### Band gap and volume per atom for a set of crystals of space group P1

The table below lists the band gap and volume per atom of 20 crystals of space group P1, calculated with PBEsol in VASP. The column with the mean atomic mass was not calculated in the simulations but taken from the formula of each crystal.

```
crystal         band gap (eV)  mean atomic mass (u)  volume per atom (Å³)
ZnHg2PbTe4               0.48                 148.0                32.142
In5SbAs3P                0.00                  95.2                28.851
Cd4AsPCl2                0.29                  78.3                27.891
Mg3ZnCl8                 4.83                  35.2                27.834
Te5Se7                   0.00                  99.2                27.364
AlGa10InSb8As4           0.00                  88.0                27.029
La9Pd4Pt2                0.00                 137.7                26.717
ZnHgSnSe3S               0.73                  93.4                26.056
Cd4SiGe3As4P4            0.45                  69.9                23.224
ZrTiSi2O8                4.19                  26.9                21.388
Zn2Si2SbAsP2             0.73                  55.7                21.257
ZrVTeS7                  0.00                  49.4                19.189
Fe4SbAs3S4               0.70                  58.2                14.439
TaNbN                    0.00                  96.0                13.148
Zn5CdW2N8                2.21                  57.4                12.566
Ta3Nb3P2N4               0.00                  78.3                12.399
NaLi3VInO6               2.73                  25.5                12.187
HfSi2Ge2SnN8             1.53                  43.6                11.651
Al3Ga5N8                 2.67                  33.9                11.024
Si4GeSnN8                2.74                  29.7                10.721
```

The mean atomic mass and the band gap tend to move in opposite directions in this table, although not every pair of crystals follows the pattern. ZnHgSnSe3S and ZrVTeS7 go against this tendency. The mean atomic mass is 93.4 u for ZnHgSnSe3S and 49.4 u for ZrVTeS7, so it is higher for ZnHgSnSe3S, but the band gap of ZnHgSnSe3S is larger: 0.73 eV compared with 0.00 eV. The tendency is broken once more by ZnHg2PbTe4 and AlGa10InSb8As4. Although the mean atomic mass of ZnHg2PbTe4 is higher (148.0 u against 88.0 u), the band gap of ZnHg2PbTe4 is larger, with 0.48 eV against 0.00 eV.